The following table contains calculated values of the volume per atom and density for 17 crystals that contain antimony. The calculations were performed in VASP 6.6.1 with PBE. It should be kept in mind that the mean atomic mass follows from the composition and was not calculated.

```
crystal   structure  mean atomic mass (u)  volume per atom (Å³)  density (g/cm³)
CoSbH4       P6/mmm                    31                   9.7              5.3
Sb4C3         F-43m                    75                  37.9              3.3
LiSb7         P-6m2                   107                  26.8              6.6
Be3SbN        Pm-3m                    33                  10.9              5.0
GaSb2         P-3m1                   104                  26.4              6.6
NbSbO        P4/nmm                    77                  18.6              6.8
Li7Sb         P-6m2                    21                  18.8              1.9
Sc3SbP2       P-4m2                    53                  19.8              4.5
Ti3Sb4        Pm-3m                    90                  24.3              6.2
Ba3SbS2      P4/mmm                   100                  44.5              3.7
SbS       CsCl type                    77                  21.0              6.1
ScB2Sb3        Immm                    72                  28.3              4.2
GaSb3        P4/mmm                   109                  26.2              6.9
Hf2Sb3        Pm-3m                   144                  31.8              7.5
CsSb6         Pm-3m                   123                  57.3              3.6
Sb2Se5         P2/m                    91                  37.4              4.1
CaZn2Sb2      P-3m1                    83                  26.2              5.3
```

A tendency is apparent: where the volume per atom is larger, the mean atomic mass is usually higher as well. One exception is Sb4C3, compared with GaSb3. Although the volume per atom of Sb4C3 is larger (37.9 Å³ against 26.2 Å³), its mean atomic mass (75 u) is lower than that of GaSb3 (109 u). A second exception is given by ScB2Sb3 and Ti3Sb4. Of the two, the larger volume per atom belongs to ScB2Sb3 (28.3 Å³, against 24.3 Å³ for Ti3Sb4), while its mean atomic mass of 72 u is nonetheless lower than the 90 u of Ti3Sb4.